### Density and volume per atom of crystals that contain carbon

For each of 6 crystals that contain carbon, the table gives the density and volume per atom as calculated with AM05 in VASP.

\begin{tabular}{lrrr}
\hline
crystal & structure & density (g/cm³) & volume per atom (Å³) \\
\hline
CO2 & I-42d & 3.16 & 7.71 \\
SiC & rock salt & 4.07 & 8.18 \\
Ti3AlC & Pm-3m & 4.28 & 14.18 \\
TiC & WC type & 4.74 & 10.48 \\
LaRh3C & Pm-3m & 10.39 & 14.69 \\
HfC & rock salt & 13.01 & 12.16 \\
\hline
\end{tabular}

Of all the entries, HfC has the highest density, at 13.01 g/cm³. The lowest density, 3.16 g/cm³, is found for CO2. The density and the volume per atom broadly move together: crystals with a higher density generally have a larger volume per atom.

Compare TiC with Ti3AlC: the density is 4.74 g/cm³ against 4.28 g/cm³, so higher for TiC, while the volume per atom of TiC is smaller, 10.48 Å³ against 14.18 Å³. The density follows from the mean atomic mass in u over the volume per atom in Å³, multiplied by 1.6605 to convert to g/cm³.